## Summary of change in volume per atom and distance to the site's neighbours for point defects in crystals that contain boron

The following table gives the change in volume per atom and distance to the site's neighbours of 12 point defects in crystals that contain boron, as calculated in SevenNet 0.13.0 with SevenNet-l3i5.

```json
[
  {"crystal": "VMoB4", "crystal structure": "Pmmm", "defect": "Nb-doped, cell of 24 atoms", "change in volume (%)": 2.42, "mean distance to neighbours (Å)": 2.421},
  {"crystal": "AlBO3", "crystal structure": "R-3c", "defect": "Si-doped, cell of 40 atoms", "change in volume (%)": 1.70, "mean distance to neighbours (Å)": 1.666},
  {"crystal": "Ni20Sn3B6", "crystal structure": "Fm-3m", "defect": "Mn-doped, cell of 29 atoms", "change in volume (%)": 0.54, "mean distance to neighbours (Å)": 2.116},
  {"crystal": "AlB5N6", "crystal structure": "Cm", "defect": "C-doped, cell of 48 atoms", "change in volume (%)": 0.49, "mean distance to neighbours (Å)": 1.621},
  {"crystal": "MoB", "crystal structure": "Cmcm", "defect": "W-doped, cell of 28 atoms", "change in volume (%)": 0.04, "mean distance to neighbours (Å)": 2.362},
  {"crystal": "B6O", "crystal structure": "R-3m", "defect": "12.5% N", "change in volume (%)": -0.02, "mean distance to neighbours (Å)": 1.491},
  {"crystal": "LaRh3B", "crystal structure": "Pm-3m", "defect": "C-doped, cell of 40 atoms", "change in volume (%)": -0.06, "mean distance to neighbours (Å)": 2.081},
  {"crystal": "OsB2", "crystal structure": "Pmmn", "defect": "C-doped, cell of 24 atoms", "change in volume (%)": -0.37, "mean distance to neighbours (Å)": 1.859},
  {"crystal": "FeNiB2", "crystal structure": "Amm2", "defect": "Co-doped, cell of 24 atoms", "change in volume (%)": -0.61, "mean distance to neighbours (Å)": 2.115},
  {"crystal": "Nb3B2", "crystal structure": "P4/mbm", "defect": "Cr-doped, cell of 30 atoms", "change in volume (%)": -1.18, "mean distance to neighbours (Å)": 2.430},
  {"crystal": "SrZrB4C4", "crystal structure": "P4/m", "defect": "Y-doped, cell of 40 atoms", "change in volume (%)": -1.59, "mean distance to neighbours (Å)": 2.644},
  {"crystal": "NbB2", "crystal structure": "P6/mmm", "defect": "25% C, +1.2% biaxial strain in the (0001) plane", "change in volume (%)": -2.59, "mean distance to neighbours (Å)": 1.809}
]
```

The largest distance to the site's neighbours in the table belongs to Y-doped SrZrB4C4 (2.644 Å), and the smallest belongs to B6O with 12.5% N (1.491 Å). The change in volume per atom does not follow the distance to the site's neighbours in any clear way across this set. Two crystals with nearly equal distance to the site's neighbours are Nb-doped VMoB4 (2.421 Å) and Cr-doped Nb3B2 (2.430 Å). Their change in volume per atom still differs clearly: 2.42 % for Nb-doped VMoB4, −1.18 % for Cr-doped Nb3B2.